## Bulk modulus and band gap of crystals of two elements

This memo covers 6 crystals of two elements. Their bulk modulus and band gap come from RPBE calculations run in the unnamed plane-wave code and are given in the table that follows. The mean atomic mass follows from the formula, so it does not depend on the method used.

```json
[
  {"crystal": "SiF4", "structure": "I-43m", "bulk modulus (GPa)": 2, "mean atomic mass (u)": 21, "band gap (eV)": 7.8},
  {"crystal": "ZnTe", "structure": "zinc blende", "bulk modulus (GPa)": 38, "mean atomic mass (u)": 96, "band gap (eV)": 1.0},
  {"crystal": "Li2S", "structure": "antifluorite", "bulk modulus (GPa)": 38, "mean atomic mass (u)": 15, "band gap (eV)": 3.6},
  {"crystal": "CuZn", "structure": "CsCl type", "bulk modulus (GPa)": 101, "mean atomic mass (u)": 64, "band gap (eV)": 0.0},
  {"crystal": "TiAl3", "structure": "I4/mmm", "bulk modulus (GPa)": 101, "mean atomic mass (u)": 32, "band gap (eV)": 0.0},
  {"crystal": "LaN", "structure": "rock salt", "bulk modulus (GPa)": 115, "mean atomic mass (u)": 76, "band gap (eV)": 0.0}
]
```

In most rows, a larger band gap is paired with a lower bulk modulus. Treat this as a tendency, not a rule. The highest bulk modulus in the table belongs to LaN, and the lowest bulk modulus belongs to SiF4.